The table covers 15 crystals of space group P2/m that contain oxygen. Its columns give the band gaps, computed with r2SCAN in VASP. Bear in mind that the mean atomic mass is not a computed value. The formula fixes it.

| crystal | band gap (eV) | mean atomic mass (u) |
|---|---|---|
| ZrHfO | 0.00 | 95 |
| Ag4OF | 0.00 | 78 |
| Ir3WO8 | 0.00 | 74 |
| PtSnO4 | 0.37 | 63 |
| BaSrZrHfO6 | 3.91 | 59 |
| InCu7O4 | 0.16 | 52 |
| IrMo3O8 | 0.00 | 51 |
| TaNb3O8 | 0.00 | 49 |
| HfTiMo2O8 | 0.00 | 46 |
| Zr2HfTiO8 | 2.74 | 45 |
| SiSn3O8 | 2.21 | 43 |
| SiGeSn2O8 | 2.35 | 39 |
| SiGe2SnO8 | 2.56 | 35 |
| Mg4GeSnO8 | 3.93 | 30 |
| Si3SnO8 | 3.91 | 28 |

BaSrZrHfO6 has a band gap of 3.91 eV, and Mg4GeSnO8 one of 3.93 eV. That is nearly the same. Yet the mean atomic mass is 59 u for BaSrZrHfO6 and 30 u for Mg4GeSnO8. Here band gap and mean atomic mass mostly move in opposite directions. A larger band gap usually comes with a lower mean atomic mass. PtSnO4 and HfTiMo2O8 break the pattern. With 0.37 eV against 0.00 eV, PtSnO4 has the larger band gap. Its mean atomic mass of 63 u is higher than the 46 u of HfTiMo2O8. Likewise, compare BaSrZrHfO6 with SiSn3O8. With 3.91 eV, BaSrZrHfO6 has the larger band gap, while SiSn3O8 has 2.21 eV. Still, the mean atomic mass of BaSrZrHfO6 is higher: 59 u, whereas SiSn3O8 has 43 u. For the 3 crystals that contain germanium, the band gap averages 2.95 eV. For all the others it averages 1.11 eV.